Results for crystals of three elements: formation energy and density of states near the Fermi level

The table lists the formation energy and density of states near the Fermi level of 18 crystals of three elements, calculated with rev-vdW-DF2 in VASP 6.6.1.

```
crystal  structure  formation energy (eV/atom)  DOS within 0.2 eV of the Fermi level (states/eV per atom)
SiSnC2         R3m                        0.60                                                       0.10
CoGeH3        Cmcm                        0.23                                                       0.42
TaReSe4      P-6m2                       -0.47                                                       0.77
RuPbN2         R3m                        0.53                                                       0.64
VTeSe        P-6m2                       -0.48                                                       0.69
PtWTe4        P2/m                       -0.02                                                       0.62
PtTeSe      P6_3mc                       -0.05                                                       0.56
RuAsBr       P-6m2                        0.09                                                       0.73
NbReTe4      P-6m2                       -0.13                                                       0.82
PdMoTe4       P2/m                       -0.11                                                       0.75
TaMoSe4       P2/m                       -0.62                                                       0.54
MnGeO2        C2/m                       -1.18                                                       0.23
SiTe3O          Cm                       -0.07                                                       0.32
Ti2AlMo     P4/mmm                       -0.34                                                       0.68
Ti3Se5S       P3m1                       -1.21                                                       0.30
InB4As5        R3m                        0.09                                                       0.21
Cu2Br2O       Pmmm                       -0.36                                                       1.15
WPBr         P-6m2                        0.10                                                       0.89
```

The density of states near the Fermi level and the formation energy show no clear relation in this table. Of the crystals in the table, SiSnC2 has the highest formation energy, at 0.60 eV/atom, and Ti3Se5S has the lowest formation energy, at -1.21 eV/atom.